Here are 8 point defects in crystals that contain germanium with their change in volume per atom and distance to the site's neighbours, all calculated with PBE in CP2K.

| crystal | crystal structure | defect | change in volume (%) | mean distance to neighbours (Å) |
|---|---|---|---|---|
| Si7Ge3C4 | Imm2 | 25% N | 2.192 | 2.099 |
| CoGe | P2_13 | 12.5% Cu | 1.914 | 2.681 |
| Si2Ge | Pm | 12.5% Ga | 1.588 | 2.453 |
| GeO2 | P3_221 | 16.7% N | 1.352 | 1.860 |
| Si3Ge5 | P3m1 | 20% Ga | 0.375 | 2.494 |
| V3Ge | Pm-3n | 12.5% As | −0.207 | 2.655 |
| Si5Ge | Cmc2_1 | 16.7% P | −0.901 | 2.343 |
| Ge | diamond | 6.25% N | −5.992 | 2.223 |

Between the distance to the site's neighbours and the change in volume per atom, this table shows no clear relation. GeO2 with 16.7% N has the smallest distance to the site's neighbours, 1.860 Å, and CoGe with 12.5% Cu the largest, 2.681 Å.